**Calculated defect formation energy, maximum shift of a host atom and density of states near the Fermi level of point defects in crystals that contain tin**

All values in the table are calculated. They cover the defect formation energy, maximum shift of a host atom and density of states near the Fermi level of 16 point defects in crystals that contain tin and come from r2SCAN runs in VASP 6.6.1.

```
crystal      crystal structure                                                       defect  defect formation energy (eV)  max. shift of a host atom (Å)  DOS within 0.4 eV of the Fermi level (states/eV per atom)
Si4Ge2SnC3                P3m1            Si-on-Ge antisite (site 2 of 2), cell of 30 atoms                         −0.26                          0.030                                                      0.132
Si4GeSn3                 P-43m                          Si-on-Ge antisite, cell of 32 atoms                          0.04                          0.045                                                      0.017
Si5GeSn2                   R3m                          Si-on-Ge antisite, cell of 32 atoms                          0.06                          0.042                                                      0.044
Si2Ge3Sn                  P3m1  Si-on-Ge antisite (next to 3 Si and 1 Sn), cell of 24 atoms                          0.12                          0.041                                                      0.058
Au5Sn                      R32         Au vacancy (next to 9 Au and 3 Sn), cell of 23 atoms                          0.14                          0.159                                                      0.279
LiPd2Sn                Heusler                                 Pd vacancy, cell of 31 atoms                          0.85                          0.140                                                      0.360
SrSnP                   P4/nmm                                  P vacancy, cell of 23 atoms                          1.33                          0.287                                                      0.237
Si3Sn                     C2/m                                 Sn vacancy, cell of 31 atoms                          1.53                          0.704                                                      0.161
YAuSn                   P6_3mc                                 Au vacancy, cell of 35 atoms                          1.56                          0.137                                                      0.152
Si2Ge5Sn                  P3m1         Ge vacancy (next to 3 Si and 1 Sn), cell of 31 atoms                          1.85                          2.389                                                      0.197
InNi3Sn2                P6/mmm                                 Sn vacancy, cell of 35 atoms                          2.11                          0.253                                                      0.449
Si3Ge2Sn3C4                 Cm                   Sn vacancy (next to 4 C), cell of 35 atoms                          2.49                          0.352                                                      0.255
Ge5Sn                     P3m1                                 Sn vacancy, cell of 23 atoms                          2.69                          0.449                                                      0.218
LiCdPtSn                 F-43m                          Sn-on-Pt antisite, cell of 32 atoms                          2.75                          0.279                                                      0.244
Si2GeSnC2                 P3m1                                 Sn vacancy, cell of 23 atoms                          3.79                          0.192                                                      0.240
Si4GeSnC4                 P3m1                   Si vacancy (site 3 of 4), cell of 29 atoms                          4.05                          0.509                                                      0.193
```

- In most cases a crystal with a higher defect formation energy also has a larger maximum shift of a host atom.
- One exception is the Sn vacancy in Si2GeSnC2, whose defect formation energy of 3.79 eV is higher than the 1.53 eV of the Sn vacancy in Si3Sn, whilst its maximum shift of a host atom, 0.192 Å, is smaller than 0.704 Å.
- The Ge vacancy in Si2Ge5Sn has the largest maximum shift of a host atom in the table (2.389 Å), and the Si-on-Ge antisite in Si4Ge2SnC3 the smallest maximum shift of a host atom (0.030 Å).